For 10 films with (010) faces that contain nitrogen I computed the work function, mean nearest-neighbour distance and surface energy with PBEsol. The calculations were carried out in Quantum ESPRESSO, and the table summarizes the results.

| crystal | crystal structure | film | work function (eV) | mean nearest-neighbour distance (Å) | surface energy (J/m²) |
|---|---|---|---|---|---|
| ZrHfTiN3(010) | Imm2 | 6.7 Å | 2.484 | 2.1410 | 1.6 |
| YScIn2N4(010) | C2/m | 5.0 Å | 3.842 | 2.2131 | 2.3 |
| HfTiN2(010) | Pmmn | 4.4 Å | 2.901 | 2.1142 | 1.6 |
| ZrHfNbN3(010) | Imm2 | 4.5 Å | 2.849 | 2.1894 | 1.6 |
| YScN2(010) | C2/m | 14.9 Å | 2.942 | 2.2120 | 2.4 |
| Ti2NbCN2(010) | Imm2 | 8.6 Å | 3.144 | 2.0449 | 1.7 |
| SrVN2(010) | P2_1/c | 3.7 Å | 1.677 | 2.0370 | 1.0 |
| HfTiN(010) | Cmmm | 11.2 Å | 3.638 | 2.1136 | 2.8 |
| TaNb2N3(010) | Cm | 7.3 Å | 4.221 | 2.1269 | 3.3 |
| TaNbN2(010) | Pmm2 | 10.3 Å | 4.327 | 2.1519 | 3.3 |

At 4.327 eV, the work function of TaNbN2(010) is the largest in the table. The smallest work function, 1.677 eV, belongs to SrVN2(010). As a rule, though not without exception, a crystal with a higher surface energy also has a larger work function here.

This does not hold for YScN2(010) and YScIn2N4(010). Although YScN2(010) has the higher surface energy (2.4 J/m² against 2.3 J/m²), its work function (2.942 eV) is smaller than that of YScIn2N4(010) (3.842 eV). The mean work function is 3.635 eV among the 4 crystals that contain niobium and 2.914 eV among those that do not.